### Volume per atom and density of crystals that contain gallium

Listed here are 10 crystals that contain gallium with their volume per atom and density, as calculated with PBE in VASP. Of the quantities listed, only the mean atomic mass is not a calculated value, because it is given by the formula.

| crystal | mean atomic mass (u) | volume per atom (Å³) | density (g/cm³) |
|---|---|---|---|
| GaInAg2Te4 (Ama2) | 114 | 33.6 | 5.617 |
| Ga2Pd5Pt (I4/mmm) | 108 | 15.1 | 11.895 |
| Ga5Sb4As (I-4) | 91 | 28.7 | 5.276 |
| Ga4In4As3P5 (Cm) | 70 | 24.6 | 4.709 |
| Ga8As3P5 (Pm) | 59 | 21.9 | 4.450 |
| AlGa3SbP3 (R3m) | 56 | 23.0 | 4.075 |
| Sc2GaFe3 (P6_3/mmc) | 55 | 14.7 | 6.150 |
| Sc3Ga3WO12 (R3) | 38 | 11.2 | 5.607 |
| Al3Ga5N8 (Cm) | 34 | 11.3 | 4.960 |
| Al2GaN3 (Cmcm) | 28 | 10.5 | 4.370 |

A larger volume per atom mostly goes with a higher mean atomic mass in this table. The tendency does not hold for Ga4In4As3P5 and Ga2Pd5Pt: with 24.6 Å³ the volume per atom of Ga4In4As3P5 is larger than the 15.1 Å³ of Ga2Pd5Pt, while the mean atomic mass of Ga4In4As3P5, 70 u, is lower than that of Ga2Pd5Pt, 108 u.

I find the largest volume per atom for GaInAg2Te4 and the smallest for Al2GaN3, at 33.6 Å³ and 10.5 Å³ respectively. Averaged over the 3 crystals that contain arsenic, the volume per atom comes to 25.1 Å³, against 17.1 Å³ for the rest.